### Calculated volume per atom and minimum optical phonon frequency for crystals that contain germanium

We ran MACE-MPA-0 calculations in MACE for 10 crystals that contain germanium. The table shows the resulting volume per atom and minimum optical phonon frequency. The mean atomic mass is not a calculated result. It follows from the formula.

```
crystal,structure,volume per atom (Å³),min. optical phonon at Γ (cm⁻¹),mean atomic mass (u)
Li4GeO4,P-1,10.321,99,18.3
SiGe2SnO8,C2,16.922,66,35.0
Ge5C,P-62m,19.222,72,62.5
TiCoGe2,P4/mmm,13.891,89,63.0
ZrSiGe2,P3m1,24.215,-62,66.1
Si4Ge5Pb,R3m,23.528,33,68.3
NiPd2RuGe4,Pm,15.466,78,82.9
HfSiGe2,P3m1,23.852,-54,88.0
TaNbGe2,R-3m,17.860,98,104.8
TaIr6SiGe,P-6,14.480,27,159.4
```

Compare the minimum optical phonon frequency and volume per atom columns. Mostly, where the minimum optical phonon frequency is higher, the volume per atom is smaller. Take Ge5C and TaIr6SiGe. The minimum optical phonon frequency of Ge5C is higher (72 cm⁻¹ vs. 27 cm⁻¹), but its volume per atom is larger (19.222 Å³ vs. 14.480 Å³). This goes against the trend. For Li4GeO4 and TaNbGe2, the minimum optical phonon frequency is close: 99 cm⁻¹ versus 98 cm⁻¹. The volume per atom is not close: 10.321 Å³ versus 17.860 Å³.

Look at the sign of each phonon frequency. The program prints an imaginary frequency as a negative value. Such a value shows that the structure is not stable in this form.